Listed here are 7 sheets that contain bromine with their effective electron mass, mean nearest-neighbour distance and band gap. All values were calculated with rev-vdW-DF2 in VASP.

\begin{tabular}{lrrrr}
\hline
crystal & form & electron mass (mₑ) & mean nearest-neighbour distance (Å) & band gap (eV) \\
\hline
Ge2BrN & single layer & 0.282 & 2.177 & 1.05 \\
Ni2BrCl3 & single layer & 1.766 & 2.408 & 0.74 \\
Bi2BrClO2 & single layer & 0.260 & 2.598 & 2.51 \\
CdSnI3Br & single layer & 0.434 & 2.964 & 1.80 \\
In2BrCl & single layer & 0.341 & 2.927 & 2.42 \\
PbBr2 & single layer & 0.331 & 3.057 & 2.78 \\
AuBr & 3 layers & 0.641 & 2.502 & 1.46 \\
\hline
\end{tabular}

There is a tendency for the mean nearest-neighbour distance to be larger where the band gap is larger. For Bi2BrClO2 and CdSnI3Br, the tendency is reversed. Although Bi2BrClO2 has the larger band gap (2.51 eV against 1.80 eV), its mean nearest-neighbour distance of 2.598 Å is smaller than that of CdSnI3Br, 2.964 Å. At 3.057 Å, the mean nearest-neighbour distance of PbBr2 is the largest in the table, while Ge2BrN has the smallest, 2.177 Å.